Calculated mean nearest-neighbour distance and Young's modulus of crystals of space group C2/m

The table below lists the calculated mean nearest-neighbour distance and Young's modulus of 8 crystals of space group C2/m. All values were obtained with PET-OMAD-S in UPET.

| crystal | mean nearest-neighbour distance (Å) | Young's modulus (GPa) |
|---|---|---|
| Sr | 4.19 | 15.85 |
| Mg5Cd | 3.08 | 48.00 |
| Mg3SbAs | 2.72 | 53.59 |
| Na3ScIn2S6 | 2.67 | 74.97 |
| Ag2Mo3 | 2.60 | 136.86 |
| Pt4SiGe | 2.45 | 146.60 |
| Co2PtSnO4 | 1.94 | 240.04 |
| CoHgPd2O4 | 1.94 | 117.72 |

The mean nearest-neighbour distance and the Young's modulus largely run against each other, so a larger mean nearest-neighbour distance mostly comes with a lower Young's modulus. The trend does not hold for Pt4SiGe and CoHgPd2O4. Although the mean nearest-neighbour distance of Pt4SiGe, 2.45 Å, is larger than that of CoHgPd2O4, 1.94 Å, its Young's modulus is higher, at 146.60 GPa against 117.72 GPa.